### Crystals that contain yttrium: volume per atom and density

Calculations with SevenNet-0+D3(BJ) in SevenNet supply the volume per atom and density of 7 crystals that contain yttrium, and these values make up the table below.

| crystal | structure | volume per atom (Å³) | density (g/cm³) |
|---|---|---|---|
| YAl3N4 | C2/m | 10.20 | 4.60 |
| La3YAl4O12 | Im-3m | 10.64 | 6.28 |
| YGa3N4 | Pm-3m | 11.18 | 6.57 |
| YSc4InN6 | Cm | 11.99 | 5.39 |
| Y2Si2O7 | C2/m | 13.21 | 3.95 |
| YTaO4 | P2_1/c | 13.27 | 6.97 |
| Na2CeYSe4 | C2/m | 25.56 | 4.80 |

No consistent connection between the volume per atom and the density can be discerned in these data. In what follows we use the fact that density is the mean atomic mass divided by the volume per atom. The mass is taken in u and the volume in Å³, and the quotient times 1.6605 is the density in g/cm³. The mean volume per atom is 11.12 Å³ among the 3 crystals that contain nitrogen and 15.67 Å³ among the rest. For Y2Si2O7 and YTaO4, the volumes per atom are nearly equal (13.21 Å³, 13.27 Å³), whereas the densities, 3.95 g/cm³ and 6.97 g/cm³, differ markedly.